Calculated distance to the site's neighbours and change in volume per atom of aluminium-doped crystals

This table holds calculated distance to the site's neighbours and change in volume per atom for 8 aluminium-doped crystals. The method was PET-MAD-S 1.6+D3(BJ), and the program was UPET.

| crystal | crystal structure | defect | mean distance to neighbours (Å) | change in volume (%) |
|---|---|---|---|---|
| GaIn3Te2Se2 | P3m1 | Al-doped, cell of 32 atoms | 2.5298 | -1.00 |
| CdO | wurtzite | Al-doped, −1% biaxial strain in the (0001) plane, cell of 36 atoms | 1.7951 | -2.62 |
| CdHgSeS | R3m | Al-doped, −3% biaxial strain in the (0001) plane, cell of 28 atoms | 2.3135 | -1.11 |
| Sc2Ga3InN6 | Pm | Al-doped, cell of 24 atoms | 2.0958 | -0.92 |
| Si5GeN8 | I-4 | Al-doped, cell of 28 atoms | 1.8490 | 1.36 |
| GaAs | zinc blende | Al-doped, cell of 32 atoms | 2.4411 | 0.02 |
| ZrSe3 | P2_1/m | Al-doped, cell of 32 atoms | 2.3790 | -1.89 |
| Ga3AgAs2Se2 | P-4m2 | Al-doped, cell of 32 atoms | 2.4260 | -0.07 |

The change in volume per atom gives no useful guide to the distance to the site's neighbours for these crystals. The distance to the site's neighbours spans from 1.7951 Å for Al-doped CdO to 2.5298 Å for Al-doped GaIn3Te2Se2.